**Shear modulus, bulk modulus and minimum direct gap of crystals that contain oxygen**

The table lists 7 crystals that contain oxygen. For each, it gives the shear modulus, bulk modulus and minimum direct gap. All values were calculated with vdW-DF in SIESTA 5.4.2.

| crystal | shear modulus (GPa) | bulk modulus (GPa) | minimum direct gap (eV) |
|---|---|---|---|
| ZnO (P4_2/mnm) | 40 | 123.22 | 1.141 |
| ZnO (zinc blende) | 49 | 139.31 | 1.010 |
| PbZrO3 (cubic perovskite) | 76 | 146.46 | 2.571 |
| ZnO (rock salt) | 78 | 167.34 | 1.969 |
| HfPbO3 (cubic perovskite) | 84 | 154.02 | 2.610 |
| PbTiO3 (cubic perovskite) | 89 | 165.20 | 1.754 |
| Li2TaNbO6 (R-3) | 94 | 136.88 | 2.820 |

Among these crystals, Li2TaNbO6 has the largest minimum direct gap. ZnO (zinc blende) has the smallest one. The shear modulus tends to follow the minimum direct gap. Crystals whose minimum direct gap is larger mostly have a shear modulus that is higher. Not every pair fits. PbZrO3 has the larger minimum direct gap, 2.571 eV compared with 1.754 eV for PbTiO3. Its shear modulus, 76 GPa, is lower than the 89 GPa of PbTiO3. Averages help here. The 3 crystals that contain zinc reach a mean minimum direct gap of 1.373 eV. The rest give a mean of 2.439 eV.